For 7 crystals of space group I-4m2, the elastic constant C12, volume per atom and elastic constant C44 given below were calculated with PET-OMAD-S using UPET.

```
crystal,C12 (GPa),volume per atom (Å³),C44 (GPa)
Y2AlGa2N5,69,13.536,20.33
HfNiRuSi2,161,14.137,89.82
Zn2HgTe2Se,26,28.055,28.80
TiMoC,127,12.561,75.10
HfPdRuSi2,156,15.121,92.54
MoGeO4,117,11.763,34.58
HfPtRuSi2,175,15.232,92.58
```

- The elastic constant C44 ranges from 20.33 GPa for Y2AlGa2N5 to 92.58 GPa for HfPtRuSi2.
- Crystals with a higher elastic constant C44 mostly have a higher elastic constant C12 as well.
- The tendency does not hold for Zn2HgTe2Se and Y2AlGa2N5. Although Zn2HgTe2Se has the higher elastic constant C44, 28.80 GPa compared with 20.33 GPa, its elastic constant C12 of 26 GPa is lower than the 69 GPa of Y2AlGa2N5.
- One element descends its group in the series HfNiRuSi2 89.82 GPa, HfPdRuSi2 92.54 GPa, HfPtRuSi2 92.58 GPa, and the elastic constant C44 becomes larger at each step.